Listed below are the band gap and volume per atom of 8 crystals that contain oxygen. All values were obtained from calculations with LDA+U in SIESTA. Whether each of these crystals can actually be made is not established by such calculations. Some are known only on paper.

| crystal | band gap (eV) | volume per atom (Å³) |
|---|---|---|
| TiO2 (fluorite) | 1.71 | 9.159 |
| AlGaCu2O4 (P-3m1) | 1.74 | 10.149 |
| TiO2 (rutile) | 2.11 | 10.349 |
| HfTiGe2O6 (Amm2) | 2.46 | 12.613 |
| CrW2MoO12 (Amm2) | 0.28 | 13.118 |
| ZrTiPb2O6 (Pmm2) | 2.38 | 13.164 |
| Zr2HfTiO8 (C222) | 3.17 | 13.202 |
| CaZrPb2O6 (P4mm) | 1.01 | 14.520 |

The values of the volume per atom and of the band gap show no evident relation to each other in this table. For CrW2MoO12 and Zr2HfTiO8, the volume per atom is almost equal (13.118 Å³ and 13.202 Å³), while the band gap is clearly not (0.28 eV and 3.17 eV). CaZrPb2O6 is found to have the largest volume per atom in the table (14.520 Å³), while TiO2 (fluorite) has the smallest (9.159 Å³).